Computed values of ionisation energy, minimum direct gap and surface energy for films that contain aluminium

The following table gives calculated values for the ionisation energy, minimum direct gap and surface energy of 16 films that contain aluminium. All values come from PBEsol calculations performed in VASP.

```
crystal,crystal structure,film,ionisation energy (eV),minimum direct gap (eV),surface energy (J/m²)
AlGa2P3(100),Imm2,3.9 Å,5.730,2.06,0.739
ScAlN2(110),P4/mmm,8.6 Å,3.652,1.25,1.136
Al2GaIn2As5(010),Cm,4.1 Å,5.346,1.79,0.548
LiAlS2(11-20),R3m,11.3 Å,5.947,2.36,0.362
ScAl2InO6(010),P2_1/c,5.1 Å,6.301,2.13,1.182
AlIn2SbAs2(11-20),P3m1,8.6 Å,4.952,1.03,0.461
GaAlAs2(010),Pmc2_1,20.8 Å,5.081,1.09,0.712
AlAgTe2(11-20),P3m1,6.6 Å,5.174,0.62,0.178
AlH3(001),Pnnm,8.6 Å,5.667,2.24,0.915
Al5Sb2P3(100),I-4m2,4.1 Å,4.970,1.13,0.644
Al2GaP3(11-20),P3m1,5.8 Å,5.596,0.51,1.013
AlB2PN2(100),Imm2,5.1 Å,5.253,0.87,1.458
Al2AsP(100),Pmn2_1,5.9 Å,5.615,1.27,0.863
GaAlN2(100),P-4m2,4.7 Å,5.385,1.55,2.270
LiAlO2(11-20),R-3m,11.2 Å,5.856,3.62,2.212
Al3In2As3P2(11-20),R3m,6.1 Å,5.359,0.49,0.759
```

The ionisation energy ranges from 3.652 eV for ScAlN2(110) to 6.301 eV for ScAl2InO6(010). A larger minimum direct gap is usually accompanied by a higher ionisation energy in this table. Not every pair follows the trend. ScAlN2(110), whose minimum direct gap is larger than that of Al3In2As3P2(11-20) (1.25 eV versus 0.49 eV), has an ionisation energy of 3.652 eV, which is lower than the 5.359 eV found for Al3In2As3P2(11-20). Those 3 crystals in the table that contain nitrogen average 4.763 eV in ionisation energy, while the others average 5.507 eV. ScAlN2(110) and Al2AsP(100) have nearly the same minimum direct gap, 1.25 eV and 1.27 eV, yet their ionisation energies differ clearly, at 3.652 eV and 5.615 eV.